With r2SCAN in VASP, the band gap and mean nearest-neighbour distance were calculated for 15 films that contain oxygen, and the table collects the results.

```
crystal        crystal structure    film  band gap (eV)  mean nearest-neighbour distance (Å)
YOF(100)                  P4/nmm   7.6 Å          4.551                                 2.19
ZrHfO4(010)                 Pmmn   3.6 Å          4.169                                 1.98
CaMoO4(001)               I4_1/a  11.3 Å          3.710                                 1.88
Ga2O3(0001)                 R-3c   9.0 Å          3.495                                 1.88
NbVBi2O8(100)              I-4m2   7.4 Å          3.426                                 1.86
LuYO3(11-20)                P3m1   3.6 Å          3.212                                 2.09
Ba2YNbO6(110)              Fm-3m  11.9 Å          2.959                                 2.16
ScTaO4(010)                  P-1  10.2 Å          2.945                                 1.97
YAuO2(10-10)            P6_3/mmc   9.2 Å          2.898                                 2.07
CdTiO3(10-11)                R-3   4.3 Å          2.730                                 1.89
BiVO4(110)              I4_1/amd   7.7 Å          2.424                                 1.82
ZrSO(100)                 P4/nmm   3.6 Å          2.396                                 2.26
AlInO3(11-20)                R3m   6.5 Å          2.194                                 1.87
ZnO(10-10)              wurtzite   5.7 Å          1.663                                 1.88
HfWO4(100)                P4/nmm   7.1 Å          0.000                                 2.01
```

No clear relation between mean nearest-neighbour distance and band gap emerges from the table. Of the crystals listed, ZrSO(100) has the largest mean nearest-neighbour distance, at 2.26 Å, and BiVO4(110) the smallest mean nearest-neighbour distance, at 1.82 Å.